Calculated minimum direct gaps of crystals that contain oxygen

Calculations with LDA (VWN) in FLEUR MaX-R8.1 were carried out for 6 crystals that contain oxygen, and the resulting minimum direct gaps are tabulated below. Prior to these calculations, each crystal structure was relaxed with r2SCAN. Unlike the other columns, the mean atomic mass is obtained from the formula alone and was not calculated.

```json
[
  {"crystal": "GaAgO2 (R-3m)", "minimum direct gap (eV)": 1.77, "mean atomic mass (u)": 52.40},
  {"crystal": "ZnGeO3 (Pnma)", "minimum direct gap (eV)": 2.00, "mean atomic mass (u)": 37.20},
  {"crystal": "MgZnO2 (Pna2_1)", "minimum direct gap (eV)": 2.12, "mean atomic mass (u)": 30.42},
  {"crystal": "BaSrHfTiO6 (F-43m)", "minimum direct gap (eV)": 2.41, "mean atomic mass (u)": 54.73},
  {"crystal": "NaHf2BiO6 (P4/mmm)", "minimum direct gap (eV)": 2.43, "mean atomic mass (u)": 68.49},
  {"crystal": "Ba2ZrSnO6 (Fm-3m)", "minimum direct gap (eV)": 4.04, "mean atomic mass (u)": 58.06}
]
```

The minimum direct gap ranges from 1.77 eV for GaAgO2 to 4.04 eV for Ba2ZrSnO6. The minimum direct gap and the mean atomic mass are seen to rise together in most cases, so that crystals with a larger minimum direct gap tend to show a higher mean atomic mass. Exceptions do occur. For MgZnO2, a minimum direct gap of 2.12 eV is found together with a mean atomic mass of 30.42 u, and for GaAgO2, a minimum direct gap of 1.77 eV together with a mean atomic mass of 52.40 u. Thus MgZnO2 has the larger minimum direct gap, but its mean atomic mass is lower. The calculations do not decide whether all the crystals can be made, and some of them have not been made at all.